Computed mean nearest-neighbour distance and surface energy for a set of films with (001) faces that contain nickel

For 10 films with (001) faces that contain nickel, the mean nearest-neighbour distance and surface energy were calculated with MACE-MPA-0 in MACE 0.3.16. The values are given below.

```
crystal,crystal structure,film,mean nearest-neighbour distance (Å),surface energy (J/m²)
YNi(001),Pnma,13.5 Å,2.6691,1.21
NiPdSi2(001),P2_1/m,5.8 Å,2.3140,1.49
Al3Ni2Cu2(001),C2/m,5.9 Å,2.3817,1.69
AlNi(001),P2_13,4.6 Å,2.3900,1.77
NbNi4P2(001),P4_2/mnm,3.5 Å,2.3216,1.86
Al4Ni3(001),C2/m,18.6 Å,2.4426,1.88
VNi2(001),Immm,7.5 Å,2.4932,2.60
FeNi(001),C2/m,12.8 Å,2.4539,2.73
TaNiB2(001),Pnma,4.1 Å,1.9359,2.88
Ni(001),fcc,7.0 Å,2.4566,3.18
```

In this set, the surface energy and the mean nearest-neighbour distance appear unrelated.